## Band gap and c-axis lattice thermal conductivity at 300 K of crystals that contain silicon

We use the unnamed code with r2SCAN to calculate the band gap and c-axis lattice thermal conductivity at 300 K of 6 crystals that contain silicon. The table shows the results. Unlike the other columns, the mean atomic mass is not a calculated result but follows from the formula.

| crystal | structure | band gap (eV) | c-axis lattice thermal conductivity at 300 K (W/(m K)) | mean atomic mass (u) |
|---|---|---|---|---|
| SiGe2C3 | P3m1 | 1.75 | 155.3 | 34.9 |
| Si3Ge | R3m | 0.72 | 67.4 | 39.2 |
| SiGe2Sn3 | P3m1 | 0.00 | 35.3 | 88.2 |
| SiGe | P-6m2 | 0.36 | 26.9 | 50.4 |
| SiGe2Pb3 | P3m1 | 0.00 | 19.6 | 132.5 |
| SiO2 | I-42d | 6.56 | 12.7 | 20.0 |

We find no clear connection between the c-axis lattice thermal conductivity at 300 K and the mean atomic mass of these crystals. The c-axis lattice thermal conductivity at 300 K ranges from 12.7 W/(m K) for SiO2 up to 155.3 W/(m K) for SiGe2C3.